# Computed shear modulus and longitudinal speed of sound for crystals of four elements

For 16 crystals of four elements, shear modulus and longitudinal speed of sound were calculated with PET-MAD-S 1.6, using UPET. The results are tabulated below.

| crystal | structure | shear modulus (GPa) | longitudinal speed of sound (km/s) |
|---|---|---|---|
| Sr2Pb2Bi3Cl3 | Cm | 8.30 | 2.4 |
| Ca2AuPd3Si4 | C222 | 42.72 | 4.9 |
| K6Au2Si5Ge3 | Pm | 10.82 | 3.3 |
| ZrHf5CN5 | Cm | 143.07 | 5.8 |
| MgPbAsP | R3m | 19.36 | 3.8 |
| Cd2HgTe2Se | P3m1 | 11.89 | 3.0 |
| TaNbVN3 | P-6 | 158.00 | 7.1 |
| WMoSbP3 | Cm | 110.80 | 6.0 |
| W2MoSi5Ge | Fmm2 | 165.08 | 6.7 |
| Zr4Al2CN | P-3m1 | 97.17 | 6.8 |
| ZrTi2TaSi8 | Amm2 | 94.87 | 6.9 |
| KAgGeS3 | P2_1 | 7.20 | 3.1 |
| AlGa2InSb4 | R3m | 25.34 | 3.9 |
| AlHgW2O8 | C2/c | 51.77 | 4.2 |
| AlIn2As2P | I-4m2 | 31.09 | 4.7 |
| TlCuSeS | Pmm2 | 19.68 | 3.7 |

Longitudinal speed of sound is highest for TaNbVN3, at 7.1 km/s, and lowest for Sr2Pb2Bi3Cl3, at 2.4 km/s. Shear modulus and longitudinal speed of sound tend to rise together: where shear modulus is higher, longitudinal speed of sound is usually higher. The tendency does not hold for ZrHf5CN5 and ZrTi2TaSi8. Despite a higher shear modulus (143.07 GPa against 94.87 GPa), ZrHf5CN5 has a lower longitudinal speed of sound, 5.8 km/s against 6.9 km/s. Calculations of this kind leave open whether each crystal can be made. Some of them exist only on paper.